**Table of films with (111) faces that contain fluorine with ionisation energy and electron affinity**

The table below lists the ionisation energy and electron affinity of 11 films with (111) faces that contain fluorine, all calculated with HSE06@PBE in GPAW 26.7.0. Before these calculations, the structures had been relaxed with a different method, PBE.

| crystal | crystal structure | film | ionisation energy (eV) | electron affinity (eV) |
|---|---|---|---|---|
| BaF2(111) | fluorite | 18.0 Å | 9.003 | 0.92 |
| Ca2HF3(111) | – | 13 Å, H at the surface | 6.806 | 1.13 |
| CaF2(111) | fluorite | 15.9 Å | 9.862 | 1.17 |
| SrF2(111) | fluorite | 10.1 Å | 9.483 | 1.17 |
| Ca2ClF3(111) | – | 13 Å, Cl at the surface | 9.598 | 2.78 |
| Ca2BrF3(111) | – | 13 Å, Br at the surface | 8.341 | 2.93 |
| PbF2(111) | fluorite | 3.5 Å | 8.089 | 3.06 |
| Cd3H2F4(111) | – | 10 Å, H at the surface | 6.406 | 3.13 |
| Cd3Br2F4(111) | – | 10 Å, Br at the surface | 7.932 | 4.82 |
| CdF2(111) | fluorite | 19.0 Å | 9.970 | 4.98 |
| Cd3Cl2F4(111) | – | 10 Å, Cl at the surface | 9.164 | 5.03 |

Sorting by ionisation energy doesn't put the electron affinity values in any recognisable order for this table. The highest ionisation energy in the table belongs to CdF2(111) (9.970 eV). The lowest belongs to Cd3H2F4(111) (6.406 eV).